Calculated distance to the site's neighbours, density of states near the Fermi level and change in volume per atom of boron-doped crystals that contain nitrogen

In this round I calculated distance to the site's neighbours, density of states near the Fermi level and change in volume per atom for 7 boron-doped crystals that contain nitrogen using the unnamed plane-wave code with r2SCAN+rVV10, and I list the values here.

```
crystal    crystal structure                     defect  mean distance to neighbours (Å)  DOS within 0.4 eV of the Fermi level (states/eV per atom)  change in volume (%)
WN                   WC type  B-doped, cell of 36 atoms                             2.19                                                        0.5                  0.45
ZrN                rock salt  B-doped, cell of 32 atoms                             2.30                                                        0.3                  1.24
WMoN2                   P3m1  B-doped, cell of 32 atoms                             2.17                                                        0.3                  0.64
W2N3                P6_3/mmc  B-doped, cell of 40 atoms                             1.54                                                        0.2                 −0.40
Y4HfN5                  I4/m  B-doped, cell of 30 atoms                             2.42                                                        0.1                  2.04
Co3CuN                 Pm-3m  B-doped, cell of 40 atoms                             1.88                                                        0.5                  0.82
NbMo3C2N2               P3m1  B-doped, cell of 32 atoms                             2.22                                                        0.3                  0.59
```

The change in volume per atom ranges from −0.40 % for B-doped W2N3 to 2.04 % for B-doped Y4HfN5. I see a general tendency for a larger change in volume per atom to go with a larger distance to the site's neighbours. The trend fails for B-doped Co3CuN and B-doped WN. B-doped Co3CuN leads in change in volume per atom, 0.82 % to 0.45 %, and yet its distance to the site's neighbours of 1.88 Å is smaller than the 2.19 Å of B-doped WN. I split the table: the mean change in volume per atom is 0.23 % for the 3 crystals that contain tungsten and 1.17 % for the remaining ones.